The longitudinal speed of sound and Poisson's ratio of crystals of space group R3m

In this table you will find 13 crystals of space group R3m. I computed their longitudinal speed of sound and Poisson's ratio with PBE, running VASP.

```
crystal     longitudinal speed of sound (km/s)  Poisson's ratio
Cd2TeSe                                  3.261            0.344
Mg2AsBr                                  3.441            0.306
CdHgS2                                   3.553            0.356
AlGaIn2Sb4                               3.747            0.267
InAlSb2                                  3.903            0.264
MgPbSeS                                  4.020            0.276
GaAlSb2                                  4.273            0.245
LaScSb2O6                                4.279            0.377
GaIn3SbP3                                4.393            0.272
BaCeO2F2                                 4.727            0.357
Si6SnPb                                  5.316            0.240
ScInN2                                   6.154            0.341
MgGa2O4                                  7.263            0.292
```

I find the highest Poisson's ratio for LaScSb2O6, at 0.377, and the lowest for Si6SnPb, at 0.240. Here longitudinal speed of sound and Poisson's ratio do not follow each other in any obvious way. Of the crystals in the table, 3 contain aluminium. Their mean Poisson's ratio is 0.259, against 0.316 for the remaining ones. I would single out GaAlSb2 and LaScSb2O6: close in longitudinal speed of sound (4.273 km/s, 4.279 km/s), clearly apart in Poisson's ratio (0.245, 0.377).